## Point defects in crystals that contain barium: calculated distance to the site's neighbours and maximum gap near the Fermi level

Table 1 gives calculated values of distance to the site's neighbours and maximum gap near the Fermi level for 9 point defects in crystals that contain barium. The calculations used PBEsol and were run in the unnamed plane-wave code.

```
crystal     crystal structure                      defect  mean distance to neighbours (Å)  max. gap near the Fermi level (eV)
BaGeB2O6                  R-3   S-doped, cell of 40 atoms                           1.8227                                 3.4
BaSrTi2O6                Pmm2  Fe-doped, cell of 40 atoms                           1.9048                                 0.7
BaHfN2                 P4/nmm  Ta-doped, cell of 32 atoms                           2.0574                                 0.8
Ba3ZrHf2O9             P4/mmm  Bi-doped, cell of 30 atoms                           2.2159                                 1.5
Ba2ZrHfO6              P4/mmm                     8.33% F                           2.2413                                 3.4
BaSnO3       cubic perovskite                     4.17% S                           2.3063                                 0.3
BaIn2O4                P2_1/m  Pb-doped, cell of 28 atoms                           2.3386                                 1.2
Ba2ZrO4                I4/mmm   S-doped, cell of 35 atoms                           2.4574                                 2.7
Ba3SrTa2O9             P6_3/m  Se-doped, cell of 30 atoms                           2.7796                                 2.2
```

No systematic trend links the distance to the site's neighbours to the maximum gap near the Fermi level in this set. Se-doped Ba3SrTa2O9 shows the largest distance to the site's neighbours in the table, with 2.7796 Å. S-doped BaGeB2O6 lies at the other end, with 1.8227 Å.